Single layers: band gap, ionisation energy and electron affinity

Below are the band gap, ionisation energy and electron affinity of 10 single layers. We calculated them with PBEsol, using SIESTA. Before these calculations, each crystal structure had been relaxed with rev-vdW-DF2.

| crystal | band gap (eV) | ionisation energy (eV) | electron affinity (eV) |
|---|---|---|---|
| BN | 4.6 | 6.0 | 1.45 |
| GeSnS3 | 1.8 | 5.5 | 3.75 |
| MoO3 | 1.5 | 8.1 | 6.59 |
| MoSe2 | 1.5 | 5.5 | 3.93 |
| TiNiCl6 | 1.3 | 6.9 | 5.62 |
| NiSnBr6 | 1.2 | 6.4 | 5.18 |
| MoTe2 | 1.1 | 4.9 | 3.78 |
| SnSe | 0.9 | 4.5 | 3.52 |
| GeSnSe2 | 0.8 | 4.9 | 4.06 |
| FeCl3 | 0.3 | 7.1 | 6.77 |

On the whole, a crystal with a higher ionisation energy also has a larger electron affinity. This is a tendency, not a law. BN and GeSnSe2 break the pattern. With 6.0 eV against 4.9 eV, BN has the higher ionisation energy. Its electron affinity of 1.45 eV is smaller than the 4.06 eV of GeSnSe2. The highest ionisation energy belongs to MoO3, with 8.1 eV. The lowest ionisation energy belongs to SnSe, with 4.5 eV. Take the averages. The 3 crystals that contain selenium come to 5.0 eV in ionisation energy, and the rest to 6.4 eV.